For 16 films that contain palladium, the minimum direct gap and surface energy were calculated with PBEsol, using VASP, and are collected in the table that follows.

```
crystal,crystal structure,film,minimum direct gap (eV),surface energy (J/m²)
TiPdSi(110),half-Heusler,10.3 Å,0.190,2.2
TiPdSi2(010),Pmc2_1,4.8 Å,0.205,1.4
PdPtSe2S2(001),P2_1/c,11.2 Å,0.258,0.7
PdPtS2(110),Pmm2,12.1 Å,0.279,0.8
PdPtTe4(010),P2_1/c,6.8 Å,0.328,0.3
PdPtTe2(11-20),R3m,4.0 Å,0.389,0.6
PdPtSe4(001),P2_1/c,11.8 Å,0.449,0.6
Sr2PdO3(001),Immm,12.7 Å,0.467,0.7
ScPdSb(110),half-Heusler,4.4 Å,0.496,1.3
Na2PdC2(11-20),P-3m1,6.7 Å,0.507,0.5
PdSeS(100),Pca2_1,5.8 Å,0.806,0.5
K4PdPt(11-20),R-3m,10.7 Å,1.017,0.2
Rb4PdPtC4(010),C2/m,10.7 Å,1.047,0.3
Rb2PdCl6(111),Fm-3m,17.1 Å,1.302,0.1
Li2PdO2(010),Immm,7.6 Å,1.325,0.7
Cs2PdF6(110),Fm-3m,9.5 Å,2.027,0.1
```

Among these crystals, Cs2PdF6(110) has the largest minimum direct gap and TiPdSi(110) the smallest. In most cases, the crystals whose surface energy is higher are those whose minimum direct gap is smaller. One exception is Li2PdO2(010). Its surface energy of 0.7 J/m² exceeds the 0.3 J/m² of PdPtTe4(010), while its minimum direct gap, at 1.325 eV, is larger than that of PdPtTe4(010), at 0.328 eV.